I computed work function and surface energy for 12 films that contain potassium with PBE, using Quantum ESPRESSO. The results are in the table.

<table>
<tr><th>crystal</th><th>crystal structure</th><th>film</th><th>work function (eV)</th><th>surface energy (J/m²)</th></tr>
<tr><td>KBiO3(11-20)</td><td>R-3c</td><td>9.1 Å</td><td>6.3</td><td>0.65</td></tr>
<tr><td>KMnS2(001)</td><td>C2/c</td><td>9.7 Å</td><td>4.5</td><td>0.53</td></tr>
<tr><td>KFeSe2(001)</td><td>C2/c</td><td>10.4 Å</td><td>4.4</td><td>0.43</td></tr>
<tr><td>KFe2As2(101)</td><td>I4/mmm</td><td>7.2 Å</td><td>3.9</td><td>0.78</td></tr>
<tr><td>KIn4(100)</td><td>I4/mmm</td><td>7.4 Å</td><td>3.5</td><td>0.40</td></tr>
<tr><td>KMnP(100)</td><td>P4/nmm</td><td>3.8 Å</td><td>3.3</td><td>0.64</td></tr>
<tr><td>KSb(010)</td><td>P2_1/c</td><td>17.7 Å</td><td>3.2</td><td>0.33</td></tr>
<tr><td>KHg2(110)</td><td>Imma</td><td>9.0 Å</td><td>2.8</td><td>0.21</td></tr>
<tr><td>K5Ca2Bi3(100)</td><td>I4/mmm</td><td>8.5 Å</td><td>2.5</td><td>0.32</td></tr>
<tr><td>K5AuSb2(10-10)</td><td>R-3m</td><td>6.9 Å</td><td>2.5</td><td>0.34</td></tr>
<tr><td>K2Ba3Sr3(11-20)</td><td>R3m</td><td>3.5 Å</td><td>2.3</td><td>0.28</td></tr>
<tr><td>K2InTl(110)</td><td>F-43m</td><td>8.7 Å</td><td>2.1</td><td>0.20</td></tr>
</table>

Of all entries, KBiO3(11-20) has the largest work function (6.3 eV) and K2InTl(110) the smallest (2.1 eV). The work function and the surface energy tend to rise together in this table. KMnS2(001) and KFe2As2(101) go against this. KMnS2(001) has the larger work function (4.5 eV against 3.9 eV), yet its surface energy is lower: 0.53 J/m² against 0.78 J/m². A further case is KFeSe2(001) and KMnP(100). KFeSe2(001) has a larger work function than KMnP(100) (4.4 eV vs. 3.3 eV), while its surface energy is lower (0.43 J/m² vs. 0.64 J/m²).